# Tin-doped crystals and their distance to the site's neighbours and change in volume per atom

The table contains 14 tin-doped crystals. For each crystal it shows the distance to the site's neighbours and change in volume per atom, calculated with PET-OMAD-S in UPET 0.3.1.

| crystal | crystal structure | defect | mean distance to neighbours (Å) | change in volume (%) |
|---|---|---|---|---|
| Al | fcc | Sn-doped, cell of 27 atoms | 2.916 | 2.368 |
| PdSi | P2_13 | Sn-doped, cell of 32 atoms | 2.866 | 2.110 |
| CoGe | P2_13 | Sn-doped, cell of 32 atoms | 2.699 | 1.835 |
| LiGa2Ir | Heusler | Sn-doped, cell of 32 atoms | 2.683 | 1.713 |
| Ga3InSb4 | R3m | Sn-doped, cell of 32 atoms | 2.821 | 1.460 |
| Ba2TiNbO6 | P4/mmm | Sn-doped, cell of 40 atoms | 2.070 | 1.446 |
| YCuAs2 | P4/nmm | Sn-doped, cell of 32 atoms | 2.942 | 1.243 |
| Al2SbAs | P-4m2 | Sn-doped, cell of 32 atoms | 2.717 | 1.181 |
| ZrAl3 | I4/mmm | Sn-doped, cell of 40 atoms | 2.932 | 0.904 |
| GaAs | Cmc2_1 | Sn-doped, +1% biaxial strain in the (10-10) plane, cell of 32 atoms | 2.613 | 0.872 |
| Mo | bcc | Sn-doped, cell of 32 atoms | 2.783 | 0.822 |
| GaAlAs2 | P3m1 | Sn-doped, −0.8% biaxial strain in the (0001) plane, cell of 36 atoms | 2.595 | 0.545 |
| Hf4CoIr3Sb4 | P-43m | Sn-doped, cell of 24 atoms | 2.934 | 0.100 |
| In2SbP | R3m | Sn-doped, cell of 28 atoms | 2.744 | −0.184 |

For these crystals, the change in volume per atom and the distance to the site's neighbours are not related in any obvious way. The 4 crystals that contain antimony have a mean change in volume per atom of 0.639 %. The mean for the other crystals is 1.386 %. For Sn-doped Ga3InSb4 and Sn-doped Ba2TiNbO6, the change in volume per atom is 1.460 % and 1.446 %, respectively, which is nearly the same. The distance to the site's neighbours is 2.821 Å and 2.070 Å, which is clearly different. Of all crystals in the table, Sn-doped Al has the largest change in volume per atom and Sn-doped In2SbP the smallest.